**Calculated substitution energy, change in volume per atom and distance to the site's neighbours of point defects in crystals that contain calcium**

We look at 6 point defects in crystals that contain calcium. The table gives their substitution energy, change in volume per atom and distance to the site's neighbours. The values were calculated in the unnamed plane-wave code with PBEsol.

```
crystal     crystal structure                      defect  substitution energy (eV)  change in volume (%)  mean distance to neighbours (Å)
Ca2SnO4                  Pbam  Si-doped, cell of 28 atoms                     -2.03                -3.831                           1.8843
CaMgZn4As4               P2/m  Lu-doped, cell of 40 atoms                      0.61                -0.530                           2.8733
Ca3As2P                 P-62m  Li-doped, cell of 36 atoms                      1.80                -0.794                           2.9313
CaMoO4                 I4_1/a  Se-doped, cell of 24 atoms                      4.46                 8.656                           2.2870
CaF2                 fluorite  Pb-doped, cell of 48 atoms                      5.08                 1.812                           2.4856
CaO                 rock salt  As-doped, cell of 32 atoms                      8.02                 5.815                           2.6318
```

The change in volume per atom ranges from -3.831 % for Si-doped Ca2SnO4 to 8.656 % for Se-doped CaMoO4. Crystals with a larger change in volume per atom mostly have a higher substitution energy as well. Not every pair follows the trend. Take Lu-doped CaMgZn4As4 and Li-doped Ca3As2P, with a change in volume per atom of -0.530 % and -0.794 %. The substitution energy values are 0.61 eV and 1.80 eV. So the substitution energy of Lu-doped CaMgZn4As4 is lower, against the trend.